## Volume per atom and density across crystals that contain selenium

Below you'll find volume per atom and density for 10 crystals that contain selenium. These are calculated values. I used VASP with PBE. I didn't calculate the mean atomic mass. It's taken from the formula of each crystal.

| crystal | volume per atom (Å³) | mean atomic mass (u) | density (g/cm³) |
|---|---|---|---|
| SeO (CsCl type) | 12.46 | 47.48 | 6.3 |
| TiMoSe4 (P2/m) | 23.10 | 76.62 | 5.5 |
| Zn2CdSe3 (I4/mmm) | 25.86 | 80.01 | 5.1 |
| SbSeBr3 (R3m) | 62.41 | 88.09 | 2.3 |
| RbAg2SnSe4 (I-42m) | 29.34 | 91.98 | 5.2 |
| PdSn2Se5 (P4/mmm) | 35.34 | 92.34 | 4.3 |
| GeSn5Se6 (P-3m1) | 26.79 | 95.00 | 5.9 |
| HfSn2Se6 (R-3) | 30.91 | 98.86 | 5.3 |
| FeBiSe3 (cubic perovskite) | 22.08 | 100.35 | 7.5 |
| Tl2Se (rutile) | 59.40 | 162.58 | 4.5 |

There is a rough inverse trend. A higher density mostly comes with a smaller volume per atom. Compare HfSn2Se6 with Zn2CdSe3. HfSn2Se6 has a higher density (5.3 g/cm³ against 5.1 g/cm³). Its volume per atom, though, is larger: 30.91 Å³ against 25.86 Å³. The atoms of HfSn2Se6 weigh 98.86 u on average, those of Zn2CdSe3 only 80.01 u. So HfSn2Se6 is denser, although its volume per atom is larger. For density, FeBiSe3 is at the top with 7.5 g/cm³. SbSeBr3 is at the bottom with 2.3 g/cm³.